# Computed minimum direct gaps for crystals with the zinc-blende structure

Using GPAW at the PBE level, I obtained the minimum direct gaps for 11 crystals with the zinc-blende structure, as tabulated below. All structures were relaxed with r2SCAN prior to the calculations reported here. I list the mean atomic mass for reference. It follows from the chemical formula rather than from the calculations.

```
crystal  minimum direct gap (eV)  mean atomic mass (u)
CdSe                        0.57                 95.69
CuI                         0.87                 95.22
AlP                         3.26                 28.98
AlSb                        1.47                 74.37
CdS                         1.07                 72.23
CdTe                        0.70                120.00
BN                          8.85                 12.41
GaP                         1.89                 50.35
AlAs                        2.00                 50.95
ScN                         2.41                 29.48
SiGe                        1.67                 50.36
```

A higher mean atomic mass mostly goes along with a smaller minimum direct gap in this set. Compare AlSb and CdS. The mean atomic mass of AlSb is higher (74.37 u against 72.23 u), but its minimum direct gap is larger (1.47 eV against 1.07 eV), contrary to the tendency.